This entry covers 9 films that contain gallium. Their minimum direct gap and ionisation energy come from r2SCAN calculations run in VASP.

```
crystal	crystal structure	film	minimum direct gap (eV)	ionisation energy (eV)
GaSiO3(11-20)	P-31m	9.4 Å	3.93	7.704
Ga2InP3(110)	Cmc2_1	7.7 Å	2.23	5.754
Al4GaSb5(11-20)	R3m	8.7 Å	1.40	5.042
AlGa4P5(100)	Imm2	3.9 Å	2.31	5.935
AlGa4Sb2As3(11-20)	R3m	4.1 Å	1.89	5.367
GaIn2Sb2As(11-20)	P3m1	8.8 Å	1.06	4.868
Al2GaSbAs2(100)	I-4m2	6.3 Å	0.64	5.127
AlGa2In2Sb5(11-20)	R3m	9.0 Å	1.22	4.844
Al2Ga3Sb5(100)	Imm2	8.7 Å	0.94	4.889
```

The minimum direct gap ranges from 0.64 eV for Al2GaSbAs2(100) up to 3.93 eV for GaSiO3(11-20). In general, where the minimum direct gap is larger, the ionisation energy is higher too, with some exceptions.

AlGa2In2Sb5(11-20) does not fit this tendency. Its minimum direct gap is larger than that of Al2GaSbAs2(100) (1.22 eV against 0.64 eV), yet its ionisation energy is lower (4.844 eV against 5.127 eV). Averaged over the 6 crystals that contain antimony, the minimum direct gap is 1.19 eV. For the rest it is 2.82 eV.